Computed values of formation energy, volume per atom and lattice parameter c for crystals of space group P4_1

VASP 6.6.1 calculations at the PBE level were carried out for 10 crystals of space group P4_1, and the resulting formation energy, volume per atom and lattice parameter c are tabulated below.

| crystal | formation energy (eV/atom) | volume per atom (Å³) | c (Å) |
|---|---|---|---|
| LaCrBC | −0.023 | 15.5 | 15.15 |
| PrCrC2 | −0.034 | 14.2 | 14.90 |
| LaFeB2 | −0.119 | 15.3 | 14.84 |
| LaMnC2 | −0.172 | 14.3 | 14.84 |
| NdFeC2 | −0.186 | 13.2 | 14.54 |
| ErMnBC | −0.219 | 13.1 | 14.69 |
| TmFeBC | −0.274 | 12.5 | 14.38 |
| LaNiB2 | −0.275 | 15.3 | 14.98 |
| SmNiB2 | −0.323 | 14.2 | 14.87 |
| LaNiBC | −0.351 | 14.5 | 14.86 |

- The largest lattice parameter c in the table is found for LaCrBC (15.15 Å), the smallest for TmFeBC (14.38 Å).
- The volume per atom is mostly larger where the lattice parameter c is larger.
- Against this trend, the volume per atom of PrCrC2 (14.2 Å³) is smaller than that of LaFeB2 (15.3 Å³), even though the lattice parameter c of PrCrC2 (14.90 Å) is larger than that of LaFeB2 (14.84 Å).
- A mean lattice parameter c of 14.59 Å is found for the 3 crystals that contain iron, compared with 14.90 Å for the remainder.